Density of states near the Fermi level, surface energy and work function of films that contain molybdenum

The table below lists the density of states near the Fermi level, surface energy and work function of 8 films that contain molybdenum, calculated with PBEsol in PySCF 2.15.1.

```
crystal	crystal structure	film	DOS within 0.2 eV of the Fermi level (states/eV per atom)	surface energy (J/m²)	work function (eV)
Al12Mo(001)	Im-3	7.5 Å	0.39	1.3	4.1
HfMoSi(001)	Pnma	8.1 Å	0.61	2.8	4.6
WMoB2(100)	I-4m2	4.7 Å	0.63	4.0	4.6
WMoGe2(10-10)	P-3m1	5.4 Å	0.60	1.5	4.8
NbWMo(11-20)	P3m1	11.2 Å	0.69	3.2	4.8
WMo(110)	CsCl type	13.3 Å	0.66	3.5	5.0
MoP(10-10)	NiAs type	5.5 Å	0.74	1.8	5.0
TaMo(010)	Cmmm	6.9 Å	0.93	3.0	5.1
```

The table suggests that the work function generally follows the density of states near the Fermi level: crystals whose density of states near the Fermi level is higher mostly have a work function that is larger too. The tendency does not hold for WMoB2(100) and WMoGe2(10-10). With a higher density of states near the Fermi level (0.63 states/eV per atom against 0.60 states/eV per atom), WMoB2(100) still has a smaller work function (4.6 eV against 4.8 eV). The work function is largest for TaMo(010), where it reaches 5.1 eV, and smallest for Al12Mo(001), where it comes to 4.1 eV.